### Calculated density and longitudinal speed of sound of crystals that contain selenium

The table lists density and longitudinal speed of sound for 11 crystals that contain selenium. All values were calculated with PET-OMAD-S+D3(BJ) in UPET 0.3.1.

| crystal | density (g/cm³) | longitudinal speed of sound (km/s) |
|---|---|---|
| ZnIn2Se4 (Ama2) | 5.8 | 3.41 |
| Cd5Te2Se2S (R3m) | 5.8 | 3.46 |
| CdSe (zinc blende) | 5.8 | 3.57 |
| Cd2SeS (P-4m2) | 5.4 | 3.82 |
| Cd4SeS3 (P-43m) | 5.2 | 3.97 |
| Mg5Te2Se2S (Imm2) | 3.5 | 4.16 |
| SrSe (rock salt) | 4.8 | 4.36 |
| LiGaSeS (P2/m) | 4.6 | 4.70 |
| Sr4SeS3 (Pm-3m) | 4.1 | 4.91 |
| MgZn2SeS2 (I-4m2) | 4.0 | 5.06 |
| Mg2SiSe4 (spinel) | 4.4 | 5.10 |

Mean density: 4.0 g/cm³ for the 3 crystals that contain magnesium, 5.2 g/cm³ for the rest. Where the density is higher, the longitudinal speed of sound is mostly lower. Mg2SiSe4 and Mg5Te2Se2S go against this tendency. Mg2SiSe4 has the higher density of the two (4.4 g/cm³ against 3.5 g/cm³). Yet its longitudinal speed of sound is higher: 5.10 km/s against 4.16 km/s.